**Summary of computed density, volume per atom and density of states near the Fermi level for crystals that contain carbon**

The table lists the density, volume per atom and density of states near the Fermi level of 10 crystals that contain carbon, calculated with PBEsol in VASP 6.6.1.

```
crystal	structure	density (g/cm³)	volume per atom (Å³)	DOS within 0.2 eV of the Fermi level (states/eV per atom)
HfTi4CN4	R3m	7.37	9.866	0.366
ZrTaCN	R-3m	10.79	11.473	0.284
Si2Ge2C	R3m	4.19	16.935	0.151
Si3SnC4	R3m	4.16	12.537	0.184
HfTiCN	R-3m	9.75	10.742	0.312
Nb3CN2	P-3m1	8.26	10.675	0.448
Hf3CN	R-3	13.37	13.943	0.650
MoC2	P6_222	7.77	8.550	0.341
Si2Sn3C3	P3m1	5.63	16.530	0.217
Si2Ge2SnC	P3m1	4.80	19.169	0.276
```

Crystals with a higher density generally had a higher density of states near the Fermi level, although the trend was not strict. An exception was ZrTaCN, whose density of 10.79 g/cm³ exceeded the 7.37 g/cm³ of HfTi4CN4, while its density of states near the Fermi level of 0.284 states/eV per atom was lower than the 0.366 states/eV per atom of HfTi4CN4. The mean density was 4.70 g/cm³ among the 4 crystals that contain silicon and 9.55 g/cm³ among those that did not.